For 12 crystals that contain chlorine, the table gives the band gap, density and volume per atom. These are calculated values, obtained with AM05 in SIESTA 5.4.2. The mean atomic mass column is read off the formula of each crystal and was not calculated.

```
crystal	band gap (eV)	density (g/cm³)	volume per atom (Å³)	mean atomic mass (u)
K4I3Cl (Pm-3m)	4.26	2.8	42.817	71.6
K2ICl (P4/mmm)	4.45	2.5	39.735	60.1
K4ICl3 (Pm-3m)	4.75	2.2	36.285	48.7
Ba2PCl (R-3m)	1.46	4.0	35.166	85.3
Ca3BiCl3 (Pm-3m)	1.82	3.4	30.262	62.2
Cs2PdCl6 (Fm-3m)	1.24	3.7	29.103	65.0
SrCl2 (fluorite)	5.49	3.1	28.426	52.8
ZnCl2 (I-42d)	4.32	2.7	27.847	45.4
SrCl2 (Pnma)	5.59	3.4	25.806	52.8
Ba2CuClO2 (R-3m)	2.47	4.5	24.888	67.6
Cd2AsCl (R-3m)	0.00	6.0	23.287	83.8
Mn2NCl (P3m1)	0.00	5.3	12.504	39.8
```

In most of the table, the volume per atom falls as the density rises, so that a higher density tends to come with a smaller volume per atom. One exception: Ba2PCl has a higher density than ZnCl2 (4.0 g/cm³ against 2.7 g/cm³), while its volume per atom is larger (35.166 Å³ against 27.847 Å³). Ba2PCl is denser than ZnCl2 because its average atomic mass is higher, 85.3 u against 45.4 u. This more than makes up for its larger volume per atom. The mean volume per atom is 39.612 Å³ for the 3 crystals that contain potassium and 26.365 Å³ for all the others.